# Films with (110) faces: work function and density of states near the Fermi level

The table below lists the work function and density of states near the Fermi level of 7 films with (110) faces, calculated with revPBE in VASP 6.6.1. All structures had first been relaxed with a separate method, PBEsol.

| crystal | crystal structure | film | work function (eV) | DOS within 0.2 eV of the Fermi level (states/eV per atom) |
|---|---|---|---|---|
| PtRh(110) | P4/mmm | 7.7 Å | 5.228 | 1.63 |
| CoSi2(110) | fluorite | 9.4 Å | 4.781 | 0.56 |
| Fe2PdPt(110) | Pmmm | 4.3 Å | 4.670 | 0.89 |
| WMoN(110) | Imma | 7.4 Å | 4.149 | 0.59 |
| Ti2HgSn(110) | Pmmm | 7.3 Å | 4.051 | 1.32 |
| TaC(110) | rock salt | 15.7 Å | 3.916 | 0.34 |
| ZrHfN2(110) | P4/mmm | 11.3 Å | 2.053 | 0.32 |

There is a clear tendency in the table. Crystals whose work function is larger usually have a density of states near the Fermi level that is higher. An exception is CoSi2(110): its work function is larger than that of Ti2HgSn(110) (4.781 eV against 4.051 eV), yet its density of states near the Fermi level is lower (0.56 states/eV per atom against 1.32 states/eV per atom).